Results for crystals of space group P-3m1: net spin moments per atom

Below are 10 crystals of space group P-3m1. Their net spin moments per atom come from LDA calculations run in Quantum ESPRESSO. Before these calculations, the structures had been relaxed with PBEsol. The mean atomic mass needs no calculation of the crystal. It is fixed by the chemical formula.

| crystal | mean atomic mass (u) | net moment per atom (μB) |
|---|---|---|
| Li2FeO2 | 20.34 | 0.80 |
| Li4ZnFeO4 | 21.30 | 0.40 |
| TiVCrN3 | 32.14 | 0.00 |
| TiNbCrN3 | 39.13 | 0.33 |
| TiTaCrN3 | 53.81 | 0.32 |
| TiCrWN3 | 54.29 | 0.30 |
| Co3Cu2 | 60.78 | 0.93 |
| Co3Pd2 | 77.93 | 0.00 |
| MnCr2Sb3 | 87.37 | 1.28 |
| Co3Pt2 | 113.39 | 0.00 |

Knowing the net spin moment per atom of a crystal in this set says little about its mean atomic mass. Replacing one element by the next heavier one of its group changes the net spin moment per atom in both directions: TiVCrN3 0.00 μB, TiNbCrN3 0.33 μB, TiTaCrN3 0.32 μB. These calculations say nothing about whether each crystal can be made, and some of them exist only on paper.